Here we compare 12 crystals of space group I-4. For each one the table gives the formation energy, density and mean nearest-neighbour distance. The values come from HSE06 calculations in VASP 6.6.1.

```
crystal,formation energy (eV/atom),density (g/cm³),mean nearest-neighbour distance (Å)
Al4SeC2S,-0.61,3.2,2.077
InB4Sb4P,0.29,6.0,2.192
MgCuAgSiS4,-0.79,3.6,2.253
ZnBeGeSnP4,-0.26,4.1,2.282
Be2SiGeAs4,-0.29,4.5,2.284
Be2SiSnAs4,-0.28,4.7,2.311
MgZnGaAgS4,-0.93,3.8,2.348
CdAgAuSiSe4,-0.40,6.2,2.426
AlGaAg2Se4,-0.68,5.2,2.470
BeCu2GeTe4,-0.28,5.8,2.499
MgHgPb2As4,-0.08,6.6,2.651
SiSnPb2Sb4,0.19,7.9,2.935
```

The table shows a trend. The density is usually higher in crystals whose formation energy is higher. An exception is ZnBeGeSnP4 against CdAgAuSiSe4: ZnBeGeSnP4 has the higher formation energy of the two (-0.26 eV/atom against -0.40 eV/atom), yet its density of 4.1 g/cm³ is lower than that of CdAgAuSiSe4 (6.2 g/cm³). Al4SeC2S and MgZnGaAgS4 also break the trend. Al4SeC2S has the higher formation energy, -0.61 eV/atom against -0.93 eV/atom. Yet its density is lower than that of MgZnGaAgS4, 3.2 g/cm³ against 3.8 g/cm³.